For 9 crystals that contain iridium, the table lists mean nearest-neighbour distance and density as calculated at the PET-MAD-S 1.6 level in UPET 0.3.1. The mean atomic mass column comes from the formula alone, not from the calculations.

```
crystal                mean atomic mass (u)  mean nearest-neighbour distance (Å)  density (g/cm³)
PtIr3 (Imm2)                            193                                 2.72           21.973
AlIr7 (Fm-3m)                           172                                 2.71           20.200
TaIrGe (half-Heusler)                   149                                 2.60           13.741
Al2PtIr (R-3m)                          110                                 2.59           13.095
Ir2SiGe (P2_1)                          121                                 2.46           14.360
NiPd2IrGe2 (P-4m2)                      102                                 2.42           11.627
HfNiIr2Si4 (Pm)                          92                                 2.37           10.505
IrS2 (rutile)                            85                                 2.32            8.055
Ba2IrO4 (I4/mmm)                         76                                 2.21            8.217
```

I find the largest value of mean nearest-neighbour distance for PtIr3, 2.72 Å, and the smallest for Ba2IrO4, 2.21 Å. As a rule, a higher mean atomic mass goes with a larger mean nearest-neighbour distance in this table, with some exceptions. The tendency does not hold for Ir2SiGe and Al2PtIr. Although Ir2SiGe has the higher mean atomic mass, 121 u compared with 110 u, its mean nearest-neighbour distance of 2.46 Å is smaller than the 2.59 Å of Al2PtIr.